**Table of work function and density of states near the Fermi level: films that contain tantalum**

The table gives work function and density of states near the Fermi level for 10 films that contain tantalum, calculated with optB88-vdW in VASP. Geometries come from an earlier relaxation with PBEsol.

| crystal | crystal structure | film | work function (eV) | DOS within 0.2 eV of the Fermi level (states/eV per atom) |
|---|---|---|---|---|
| HfTaC2(110) | P4/mmm | 4.5 Å | 3.31 | 0.31 |
| Hf2Ta3C5(001) | – | 11 Å, Hf at the surface | 3.36 | 0.31 |
| Ta2VC3(010) | Immm | 4.4 Å | 3.82 | 0.46 |
| Ta2NbC3(100) | C2/m | 13.3 Å | 3.86 | 0.26 |
| Ta3Nb2C5(001) | – | 11 Å, Nb at the surface | 3.91 | 0.34 |
| TaMo(100) | Cmmm | 11.2 Å | 4.20 | 1.17 |
| TaC(110) | rock salt | 7.9 Å | 4.36 | 0.46 |
| TaSiGe(0001) | P3_212 | 11.1 Å | 4.48 | 0.68 |
| Ta3V2C5(001) | – | 11 Å, V at the surface | 4.64 | 0.47 |
| TiTa(010) | Cmmm | 13.7 Å | 4.78 | 1.74 |

The work function ranges from 3.31 eV for HfTaC2(110) to 4.78 eV for TiTa(010). A larger work function tends to go with a higher density of states near the Fermi level, though not in every case. Ta3V2C5(001) goes against this. Its work function is larger than that of TaMo(100) (4.64 eV against 4.20 eV), yet its density of states near the Fermi level is lower (0.47 states/eV per atom against 1.17 states/eV per atom). Taking the 7 crystals that contain carbon, the work function averages 3.89 eV, against 4.49 eV for the remainder.